**Change in volume per atom and distance to the site's neighbours across point defects in crystals that contain magnesium, computed values**

Each of the 9 point defects in crystals that contain magnesium in the table was calculated with PET-OMat-S+D3(BJ) in UPET, and the columns give the change in volume per atom and distance to the site's neighbours that came out.

| crystal | crystal structure | defect | change in volume (%) | mean distance to neighbours (Å) |
|---|---|---|---|---|
| MgAl2Se2S2 | R-3m | 25% I, −2.4% biaxial strain in the (0001) plane | 1.0 | 2.8093 |
| MgSe | rock salt | Ag-doped, cell of 54 atoms | 0.4 | 2.7907 |
| MgZnSe2 | P3m1 | 16.7% Sb | 3.0 | 2.7646 |
| Mg2Zn2HgSe5 | I-4m2 | P-doped, cell of 50 atoms | -0.2 | 2.4212 |
| MgZn3CdSe5 | R3m | 20% N | -6.4 | 2.3558 |
| Mg2As2O7 | C2/m | 4.76% P | 3.6 | 2.2625 |
| MgZn4O5 | I4/mmm | Ga-doped, cell of 50 atoms | 0.2 | 2.0431 |
| Mg2ZnO3 | P-6m2 | Ga-doped, cell of 36 atoms | 0.8 | 1.9945 |
| MgZnSiO4 | Imma | Ga-doped, cell of 28 atoms | 2.6 | 1.8688 |

Among these crystals, MgZn3CdSe5 with 20% N has the smallest change in volume per atom, -6.4 %, while Mg2As2O7 with 4.76% P has the largest change in volume per atom, 3.6 %. Taken side by side, the distance to the site's neighbours and the change in volume per atom of these crystals scatter without a clear pattern.